Distance to the site's neighbours and change in volume per atom across point defects in crystals that contain germanium

We calculate the distance to the site's neighbours and change in volume per atom of 8 point defects in crystals that contain germanium with rigid-ion Morse, running LAMMPS, and collect the results in this table.

```
crystal	crystal structure	defect	mean distance to neighbours (Å)	change in volume (%)
SiGeO4	Cmmm	Sn-doped, cell of 24 atoms	2.001	3.36
Sr2GeO4	Ama2	Ba-doped, cell of 28 atoms	2.731	2.59
MnGeO3	R-3	Sn-doped, cell of 40 atoms	2.015	1.97
ZrGeO4	I4_1/a	10% Si	1.650	-0.50
Mg2GeSnO6	R3	Si-doped, cell of 40 atoms	1.856	-0.77
MgZnGe2O6	R3	Si-doped, cell of 40 atoms	1.843	-0.87
Li2GeO3	Cmc2_1	Si-doped, cell of 36 atoms	1.614	-1.46
Mg3ZnGe2O8	R-3m	Si-doped, cell of 28 atoms	1.635	-1.58
```

Si-doped Mg3ZnGe2O8 shows the smallest change in volume per atom (−1.58 %), while Sn-doped SiGeO4 shows the largest (3.36 %). In most cases, a crystal whose distance to the site's neighbours is larger also has a larger change in volume per atom. Ba-doped Sr2GeO4 breaks the pattern relative to Sn-doped SiGeO4. Its distance to the site's neighbours is larger (2.731 Å against 2.001 Å), while its change in volume per atom is smaller (2.59 % against 3.36 %). The mean change in volume per atom is −1.07 % among the 3 crystals that contain magnesium and 1.19 % among the others.